Table of band gaps for crystals of space group R-3m that contain selenium

The table below lists the band gaps of 6 crystals of space group R-3m that contain selenium, which I calculated with PBE+D3(BJ) in CP2K 2026.2. All structures used here had already been relaxed with PBEsol. Mean atomic masses are taken from the formulas, not from the calculations.

```
crystal     band gap (eV)  mean atomic mass (u)
Ga2TeSe             0.000                 86.50
Zn2SeS              0.000                 60.45
Cd2SeS              0.000                 83.96
Mg2SeS              1.774                 39.91
Ca2SeS              2.176                 47.80
Cs2CdSe2O6          3.828                 57.47
```

Sorting the table by mean atomic mass puts most crystals in roughly the reverse order by band gap, so a higher mean atomic mass usually means a smaller band gap. Not every crystal fits. Compared with Mg2SeS, Cs2CdSe2O6 has a higher mean atomic mass (57.47 u versus 39.91 u) but a larger band gap (3.828 eV versus 1.774 eV).